Table of energy above the bulk and mean nearest-neighbour distance for sheets that contain tin

The table below lists energy above the bulk and mean nearest-neighbour distance for 12 sheets that contain tin. These are calculated values, obtained with rev-vdW-DF2 using VASP 6.6.1.

| crystal | form | energy above the bulk (J/m²) | mean nearest-neighbour distance (Å) |
|---|---|---|---|
| SnSb2Te2Se2 | 2 layers | 0.5 | 2.946 |
| GeSnSeS | 3 layers | 0.5 | 2.566 |
| ZrSn2S6 | 2 layers | 0.3 | 2.574 |
| ZnSnSeS | 3 layers | 0.3 | 2.504 |
| PtMoSnSe6 | 2 layers | 0.4 | 2.530 |
| SnSeS | 3 layers | 0.3 | 2.654 |
| GeSnS2 | 2 layers | 0.6 | 2.500 |
| ZnSnTeSe | 2 layers | 1.2 | 2.701 |
| SnTeS | 5 layers | 0.4 | 2.758 |
| ReSnS4 | 2 layers | 0.9 | 2.319 |
| CdSnP2S6 | 3 layers | 0.3 | 2.200 |
| SnSb2Te4 | single layer | 0.4 | 3.073 |

The largest mean nearest-neighbour distance in the table belongs to SnSb2Te4 (3.073 Å), and the smallest to CdSnP2S6 (2.200 Å). The energy above the bulk does not say much about the mean nearest-neighbour distance here. The two do not follow any clear pattern.